# Properties of crystals of space group Cm: band gap and volume per atom

Listed here are band gap and volume per atom for 7 crystals of space group Cm. The values were obtained from calculations with PBE in VASP.

```
crystal,band gap (eV),volume per atom (Å³)
AlIn5Sb6,0.0,35.441
GaIn4Sb2As3,0.0,30.992
In8SbAsP6,0.0,27.974
AlGa5Sb5N,0.0,26.488
In3NiSn,0.0,23.645
Ga3InP4,0.9,22.192
KZrTiBiO6,3.1,17.538
```

In general, the volume per atom is smaller where the band gap is larger.

Measured band gaps are usually larger than those calculated with PBE.